The values of distance to the site's neighbours and change in volume per atom below were calculated, not measured. They cover 17 point defects in crystals that contain tellurium and were obtained with LDA in SIESTA 5.4.2.

| crystal | crystal structure | defect | mean distance to neighbours (Å) | change in volume (%) |
|---|---|---|---|---|
| HgTe | zinc blende | Cl-doped, cell of 32 atoms | 2.8490 | -0.232 |
| Ge2Sb2Te5 | P-3m1 | 20% Cl | 2.9047 | -2.601 |
| ZnGaInTe4 | I-4 | Ag-doped, cell of 35 atoms | 2.7322 | -0.289 |
| Sb2TeSe2 | R3m | 14.3% Bi | 3.0096 | 0.391 |
| BiSbTeSe2 | R3m | 14.3% As | 2.9944 | -1.471 |
| Zn3TeSeS | P3m1 | I-doped, cell of 24 atoms | 2.7849 | 4.162 |
| PtTeS | P3m1 | 11.1% Sb | 2.6186 | 2.980 |
| Te | P3_121 | I-doped, cell of 27 atoms | 3.1118 | -0.292 |
| ZnTe | zinc blende | Zr-doped, cell of 32 atoms | 2.7887 | 2.148 |
| HgCdTe2 | R3m | In-doped, cell of 28 atoms | 2.8591 | 0.987 |
| MoTeS | Cm | 25% Bi | 2.9660 | 7.633 |
| TaMoTe3S | P3m1 | 16.7% Bi | 2.9416 | -0.310 |
| Sb4Te5S | P1 | Br-doped, cell of 30 atoms | 3.0261 | -0.104 |
| CdTe | R3m | 6.25% Cl, +1% biaxial strain in the (111) plane | 2.7750 | -0.467 |
| Mo2TeSe2S | P3m1 | 25% As | 2.5530 | -1.246 |
| Cd3Te2Se | P3m1 | As-doped, cell of 36 atoms | 2.5505 | -1.256 |
| Bi3Te2S | P-3m1 | 25% Se | 3.0676 | -2.369 |

Of all entries, MoTeS with 25% Bi has the largest change in volume per atom (7.633 %). Ge2Sb2Te5 with 20% Cl has the smallest (-2.601 %). In these data, the distance to the site's neighbours does not follow the change in volume per atom in any clear way.